### Crystals that contain calcium: density and effective hole mass

This table records the density and effective hole mass calculated for 8 crystals that contain calcium. VASP was used with PBE throughout.

| crystal | structure | density (g/cm³) | hole mass (mₑ) |
|---|---|---|---|
| CaMg2AsN | C2/m | 2.720 | 0.3 |
| Ca2VBiO6 | I4/m | 5.408 | 0.3 |
| CaSc2ZrO6 | R32 | 4.168 | 0.8 |
| Ca3ZnO4 | R-3m | 3.969 | 1.0 |
| CaAl4PbS8 | P422 | 3.151 | 1.3 |
| SrCaZr2Nb4O16 | C2 | 5.258 | 1.9 |
| CaF2 | fluorite | 3.090 | 2.0 |
| SrCaWMoO8 | I-4 | 5.149 | 2.5 |

The effective hole masses did not follow the densities in any clear way.

With PBE, volumes tend to come out slightly too large, and densities correspondingly slightly too low.